Volume per atom and formation energy of crystals of space group Pmm2

The table lists the volume per atom and formation energy of 9 crystals of space group Pmm2, calculated with PET-MAD-S 1.6 in UPET. The mean atomic mass given in the table is obtained from the formula, not from the calculations.

| crystal | volume per atom (Å³) | formation energy (eV/atom) | mean atomic mass (u) |
|---|---|---|---|
| In3Au | 23.656 | -0.0302 | 135.36 |
| Ga2BiSb | 30.512 | -0.1262 | 117.55 |
| Ag3Sb | 19.804 | 0.1162 | 111.34 |
| Ag6SnSb | 19.177 | 0.0374 | 110.96 |
| ZrTa3Si4 | 16.462 | -0.3040 | 93.30 |
| ZrWS2 | 15.924 | -0.8729 | 84.80 |
| VWCN | 9.599 | -0.5998 | 65.20 |
| CdGeCS | 17.907 | 0.2196 | 57.28 |
| Ti2Mo2CN3 | 9.909 | -1.0291 | 42.71 |

The volume per atom ranges from 9.599 Å³ for VWCN to 30.512 Å³ for Ga2BiSb. A higher mean atomic mass usually goes together with a larger volume per atom in this table.

ZrWS2 has a higher mean atomic mass than CdGeCS (84.80 u against 57.28 u), but its volume per atom is smaller (15.924 Å³ against 17.907 Å³). The mean volume per atom is 12.472 Å³ for the 3 crystals that contain carbon and 20.922 Å³ for all other crystals in the table.